# Calculated maximum gap near the Fermi level and defect formation energy of point defects in crystals that contain germanium

The table lists the maximum gap near the Fermi level and defect formation energy of 10 point defects in crystals that contain germanium, calculated with PBEsol in VASP.

| crystal | crystal structure | defect | max. gap near the Fermi level (eV) | defect formation energy (eV) |
|---|---|---|---|---|
| Zr3GeO8 | I-42m | Zr-on-Ge antisite, cell of 48 atoms | 4.10 | −4.4 |
| Si5GeN8 | Pm | Kr interstitial, cell of 29 atoms | 3.95 | 4.2 |
| SiGe3O8 | P2 | Si-on-Ge antisite (site 3 of 3), cell of 24 atoms | 2.59 | −3.0 |
| Si2GeSnO8 | Pm | Ge-on-Si antisite (site 2 of 2), cell of 48 atoms | 2.27 | 2.8 |
| GeS2 | I-42d | Ge vacancy, cell of 29 atoms | 2.17 | 2.4 |
| Si3Ge3N8 | C2 | Si vacancy (site 2 of 2), cell of 27 atoms | 2.09 | 10.5 |
| Si6Ge7Sn | R3 | Sn-on-Si antisite (site 1 of 2), cell of 28 atoms | 0.48 | 0.2 |
| Si5Ge2C3 | C2 | C-on-Ge antisite, cell of 30 atoms | 0.44 | 0.2 |
| SiGe | wurtzite | Si-on-Ge antisite, cell of 36 atoms | 0.34 | 0.0 |
| Ge6TeSe2S3 | P3m1 | Te-on-Se antisite (site 1 of 2), cell of 36 atoms | 0.25 | 0.5 |

No crystal in the table exceeds the maximum gap near the Fermi level of the Zr-on-Ge antisite in Zr3GeO8 (4.10 eV), and none falls below that of the Te-on-Se antisite in Ge6TeSe2S3 (0.25 eV). No evident pattern links the defect formation energy to the maximum gap near the Fermi level among these crystals. The mean maximum gap near the Fermi level is 2.99 eV for the 3 crystals that contain oxygen and 1.39 eV for all others.

The defects carry no charge, and their energies assume exchange of atoms with the pure elements.